### Calculated effective hole mass and elastic constant C13 of crystals that contain barium

The 6 crystals that contain barium below are listed with their effective hole mass and elastic constant C13, computed by LDA in GPAW.

| crystal | structure | hole mass (mₑ) | C13 (GPa) |
|---|---|---|---|
| BaLiBi | P6_3/mmc | 0.105 | 21.52 |
| BaLiAs | P6_3/mmc | 0.170 | 26.89 |
| BaCa2Sb2 | P-3m1 | 0.494 | 25.30 |
| Ba2PI | R-3m | 1.028 | 23.38 |
| BaClF | P4/nmm | 1.374 | 43.76 |
| Ba2SnS3 | P-3m1 | 1.462 | 44.85 |

Ba2SnS3 has the largest effective hole mass in the table, 1.462 mₑ. The smallest is that of BaLiBi, 0.105 mₑ. Crystals with a higher elastic constant C13 tend to have a larger effective hole mass. The trend does not hold for BaLiAs relative to Ba2PI: elastic constant C13 26.89 GPa against 23.38 GPa, effective hole mass 0.170 mₑ against 1.028 mₑ. The crystal with the higher elastic constant C13 thus has the smaller effective hole mass.